Calculated outward shift of the neighbours and maximum shift of a host atom of oxygen vacancies in crystals that contain oxygen

The table below lists the outward shift of the neighbours and maximum shift of a host atom of 8 oxygen vacancies in crystals that contain oxygen, all calculated with PET-OMat-S+D3(BJ) in UPET.

\begin{tabular}{lrrrr}
\hline
crystal & crystal structure & defect & mean outward shift of neighbours (Å) & max. shift of a host atom (Å) \\
\hline
MgZnO2 & P3m1 & O vacancy (next to 4 Zn), cell of 31 atoms & -0.197 & 0.28 \\
Rh2O3 & R-3c & O vacancy, cell of 39 atoms & -0.099 & 0.14 \\
NiO2 & P-3m1 & O vacancy, cell of 26 atoms & 0.036 & 0.10 \\
NaCoO2 & R-3m & O vacancy, cell of 27 atoms & 0.041 & 0.15 \\
Li2O & antifluorite & O vacancy, cell of 23 atoms & 0.042 & 0.04 \\
SrO & rock salt & O vacancy, cell of 31 atoms & 0.063 & 0.06 \\
Hf2TiVO8 & P2/m & O vacancy (next to 1 Hf and 2 V), cell of 23 atoms & 0.183 & 0.28 \\
BAsO4 & I-4 & O vacancy, cell of 29 atoms & 0.433 & 0.44 \\
\hline
\end{tabular}

As for the maximum shift of a host atom, the two ends of the range are marked by the O vacancy in BAsO4 with 0.44 Å and by the O vacancy in Li2O with 0.04 Å. Knowing the outward shift of the neighbours of a crystal here tells you little about its maximum shift of a host atom, since the two show no clear connection.